Here we collect 17 films with (001) faces. For each, the mean nearest-neighbour distance and surface energy were calculated with CHGNet 0.3.0, using the chgnet package.

| crystal | crystal structure | film | mean nearest-neighbour distance (Å) | surface energy (J/m²) |
|---|---|---|---|---|
| In(001) | I4/mmm | 4.6 Å | 3.15 | 0.11 |
| Ti(001) | fcc | 10.1 Å | 2.81 | 0.82 |
| Rh(001) | fcc | 9.4 Å | 2.67 | 1.78 |
| Ti2Pd3(001) | Cmcm | 6.8 Å | 2.63 | 0.96 |
| Fe(001) | fcc | 3.5 Å | 2.47 | 1.62 |
| Ni(001) | fcc | 8.7 Å | 2.46 | 1.96 |
| AlGaS3(001) | C2/m | 20.6 Å | 2.30 | 0.41 |
| HfSO(001) | P2_13 | 8.4 Å | 2.16 | 0.83 |
| CdO(001) | P4_2/mnm | 5.4 Å | 2.16 | 0.67 |
| SrSnO3(001) | Pnma | 11.6 Å | 2.14 | 0.89 |
| Hf2TiN3(001) | Immm | 9.4 Å | 2.14 | 1.24 |
| MnF2(001) | rutile | 8.3 Å | 2.05 | 0.52 |
| SnO2(001) | Pbcn | 10.5 Å | 2.05 | 1.04 |
| NaMoF6(001) | Fm-3m | 4.2 Å | 1.96 | 0.11 |
| FeB(001) | Pnma | 5.9 Å | 1.92 | 1.72 |
| TiO2(001) | Pnma | 4.5 Å | 1.87 | 0.73 |
| SiO2(001) | P4_12_12 | 7.1 Å | 1.59 | 1.86 |

Knowing the mean nearest-neighbour distance of a crystal here tells us little about its surface energy. Although Rh(001) and Ti2Pd3(001) share nearly the same mean nearest-neighbour distance, 2.67 Å and 2.63 Å, they differ clearly in surface energy, which is 1.78 J/m² for Rh(001) and 0.96 J/m² for Ti2Pd3(001). The mean nearest-neighbour distance ranges from 1.59 Å for SiO2(001) up to 3.15 Å for In(001).